Results for crystals that contain nitrogen: elastic constant C33, elastic constant C12 and density

We calculated elastic constant C33, elastic constant C12 and density for 18 crystals that contain nitrogen with PET-MAD-S 1.6 in UPET, and the results are collected in the table below.

<table>
<tr><th>crystal</th><th>structure</th><th>C33 (GPa)</th><th>C12 (GPa)</th><th>density (g/cm³)</th></tr>
<tr><td>Al3In2P4N</td><td>R3m</td><td>184.65</td><td>112.9</td><td>3.66</td></tr>
<tr><td>Al4Sb2PN</td><td>R3m</td><td>164.35</td><td>815.0</td><td>3.77</td></tr>
<tr><td>SrMg2N2</td><td>P-3m1</td><td>185.55</td><td>44.1</td><td>3.78</td></tr>
<tr><td>Al3B2As2N3</td><td>R3m</td><td>195.35</td><td>128.7</td><td>3.89</td></tr>
<tr><td>Ga5As2P2N</td><td>R3m</td><td>183.69</td><td>61.4</td><td>4.93</td></tr>
<tr><td>La2TiS2N2</td><td>P-6m2</td><td>308.20</td><td>105.1</td><td>5.19</td></tr>
<tr><td>ScGa5N6</td><td>P3m1</td><td>336.44</td><td>117.1</td><td>5.57</td></tr>
<tr><td>MgGeSn2N4</td><td>I-4</td><td>136.96</td><td>83.7</td><td>5.70</td></tr>
<tr><td>Y3Sc2InN6</td><td>P3m1</td><td>345.42</td><td>89.2</td><td>5.83</td></tr>
<tr><td>Ga5Sb4N</td><td>I-4</td><td>94.82</td><td>34.1</td><td>5.83</td></tr>
<tr><td>Y2ScInN4</td><td>R3m</td><td>339.43</td><td>94.8</td><td>6.14</td></tr>
<tr><td>YSc2In3N6</td><td>P3m1</td><td>358.12</td><td>104.6</td><td>6.76</td></tr>
<tr><td>Ga2InN3</td><td>I4/mmm</td><td>315.45</td><td>71.3</td><td>7.76</td></tr>
<tr><td>TiNb5N6</td><td>P-6m2</td><td>590.29</td><td>153.7</td><td>7.85</td></tr>
<tr><td>Zr4Hf3C2N5</td><td>I4mm</td><td>480.83</td><td>171.5</td><td>9.67</td></tr>
<tr><td>ZrHfN2</td><td>P4mm</td><td>484.29</td><td>191.0</td><td>10.39</td></tr>
<tr><td>ZrHf2C2N</td><td>P3m1</td><td>415.13</td><td>115.7</td><td>10.85</td></tr>
<tr><td>AlWN2</td><td>R-3m</td><td>723.17</td><td>197.5</td><td>10.91</td></tr>
</table>

Sorting by elastic constant C33 mostly sorts by density as well: crystals with a higher elastic constant C33 generally show a higher density. The trend breaks for Al3B2As2N3 and Ga5Sb4N. With 195.35 GPa against 94.82 GPa, the elastic constant C33 of Al3B2As2N3 is higher, while its density of 3.89 g/cm³ is lower than the 5.83 g/cm³ of Ga5Sb4N. Taking the 3 crystals that contain phosphorus as one group, their mean elastic constant C33 is 177.56 GPa, while the rest of the table averages 353.96 GPa. The elastic constant C33 is highest for AlWN2, at 723.17 GPa, and lowest for Ga5Sb4N, at 94.82 GPa.